**A look at the maximum atomic spin moment and density of states near the Fermi level of crystals that contain titanium**

What follows is a table of maximum atomic spin moment and density of states near the Fermi level for 11 crystals that contain titanium, all of it calculated with WC in FLEUR. The geometries were relaxed beforehand, using PBE.

| crystal | max. spin moment of an atom (μB) | DOS within 0.2 eV of the Fermi level (states/eV per atom) |
|---|---|---|
| HfTiCr2N4 (P2/m) | 2.178 | 0.258 |
| Hf2TiMo (Heusler) | 0.890 | 1.658 |
| TiCo (CsCl type) | 0.863 | 0.984 |
| TiVO4 (Cmmm) | 0.843 | 0.483 |
| Ti3V3Si2Ge (P-62m) | 0.404 | 1.073 |
| TiAlNiCu (P4mm) | 0.279 | 0.844 |
| TiAl (WC type) | 0.000 | 1.259 |
| Ti3Co3Si2Ge (P-62m) | 0.000 | 0.769 |
| TiTaNi4 (F-43m) | 0.000 | 1.405 |
| Ti6CoCu (P-6m2) | 0.000 | 1.386 |
| TiCr4CN4 (P3m1) | 0.000 | 0.727 |

If I sort the table by density of states near the Fermi level, Hf2TiMo comes out on top at 1.658 states/eV per atom and HfTiCr2N4 at the bottom at 0.258 states/eV per atom. The maximum atomic spin moment tells me little about the density of states near the Fermi level here. The two do not seem to be related in any clear way. I should add that calculations of this kind say nothing about whether every one of these crystals can be made. Some exist only on paper.